Below are 7 crystals that contain aluminium. The volume per atom and net spin moment per atom shown for them are PBE results from GPAW 26.7.0. The mean atomic mass is not a calculated result. It follows directly from the formula. Keep in mind that PBE tends to overestimate volumes a little. That makes the densities slightly too low.

\begin{tabular}{lrrrr}
\hline
crystal & structure & volume per atom (Å³) & net moment per atom (μB) & mean atomic mass (u) \\
\hline
MnAl2Te4 & I-42m & 31.950 & 0.00 & 88 \\
Ce2Al2SiGe & Imm2 & 21.976 & 0.31 & 72 \\
AlInCo2Cu2 & P-6m2 & 13.493 & 0.32 & 64 \\
AlFe2W & Heusler & 12.604 & 0.22 & 81 \\
Al3Co4Si & R3 & 11.882 & 0.20 & 43 \\
Mn4AlGaC4 & C2/m & 10.528 & 0.92 & 36 \\
Mn2AlAgO6 & P4/mmm & 10.372 & 0.60 & 34 \\
\hline
\end{tabular}

The mean atomic mass and the volume per atom tend to move together. A higher mean atomic mass usually comes with a larger volume per atom. There can be exceptions. AlFe2W and Ce2Al2SiGe break the pattern. The mean atomic mass of AlFe2W is higher: 81 u against 72 u. But its volume per atom is smaller: 12.604 Å³ against 21.976 Å³. In the table, MnAl2Te4 has the largest volume per atom. That value is 31.950 Å³. At the other end sits Mn2AlAgO6, with 10.372 Å³.